# Elastic constant C11 and Young's modulus of crystals that contain zinc

We look at 15 crystals that contain zinc. The table gives their elastic constant C11 and Young's modulus. The values were calculated in SIESTA with vdW-DF-C09. The mean atomic mass is not a calculated result. It follows from the formula.

```
crystal       structure  C11 (GPa)  Young's modulus (GPa)  mean atomic mass (u)
ZnNiBi2           P-3m1     124.38                   88.8                135.51
HfZn2       cubic Laves     231.84                  191.0                103.08
LaZn          CsCl type      83.20                   76.5                102.14
ZnAg          CsCl type     133.76                   91.0                 86.62
Zn2TeSe            P3m1      94.38                   61.6                 84.33
Zn2AsI              R3m      92.04                   38.8                 83.15
ScZnGe            P-62m     132.45                  103.6                 60.99
Zn2SeS             P3m1     103.92                   69.4                 60.45
ZnCl2              R-3m      88.12                   47.1                 45.43
Sc2Zn2S5          P-3m1     147.76                   89.0                 42.33
Li2ZnSnS4         I-42m      65.92                   50.3                 40.78
LiZnP      half-Heusler     138.11                  133.2                 34.43
ZnSiN2              R3m     316.74                  232.2                 30.37
LiMg2Zn         Heusler      76.54                   93.5                 30.23
LiZnN      half-Heusler     355.04                  282.4                 28.78
```

The elastic constant C11 ranges from 65.92 GPa for Li2ZnSnS4 to 355.04 GPa for LiZnN. As a rule, the Young's modulus is higher in the crystals whose elastic constant C11 is higher. The rule is not strict. The trend has exceptions. One is Zn2SeS. Its elastic constant C11 is 103.92 GPa, above the 76.54 GPa of LiMg2Zn. But its Young's modulus, 69.4 GPa, is lower than the 93.5 GPa of LiMg2Zn.